## Results for density and volume per atom of crystals of space group P6/mmm

The following table gives the calculated density and volume per atom of 8 crystals of space group P6/mmm. The calculations were carried out with PBE in VASP. No calculation enters the mean atomic mass, which is fixed by the formula of each crystal.

```
crystal,mean atomic mass (u),density (g/cm³),volume per atom (Å³)
CaB6,14.99,1.63,15.29
Mg7O,23.27,1.85,20.86
LiS3,25.78,2.04,20.93
Rb2ZrH4,38.03,3.46,18.23
HfF5,45.58,5.70,13.28
Si2TeS3,46.66,4.06,19.09
Si2As3,56.19,3.73,24.99
PrRh3H,90.13,9.79,15.28
```

The density and the mean atomic mass are broadly related in the same sense, a higher density usually going with a higher mean atomic mass. Comparison of HfF5 with Si2As3 shows a departure from this pattern. The density of HfF5 is higher (5.70 g/cm³ compared with 3.73 g/cm³), whereas its mean atomic mass is lower (45.58 u compared with 56.19 u). Since density is the mean atomic mass divided by the volume per atom, the heavier atoms of Si2As3 are outweighed by the space they occupy. The volume per atom is 24.99 Å³ for Si2As3 and 13.28 Å³ for HfF5, and this difference accounts for the lower density of Si2As3. Of all entries, the density of PrRh3H is the highest, with 9.79 g/cm³. The density of CaB6 is the lowest, with 1.63 g/cm³.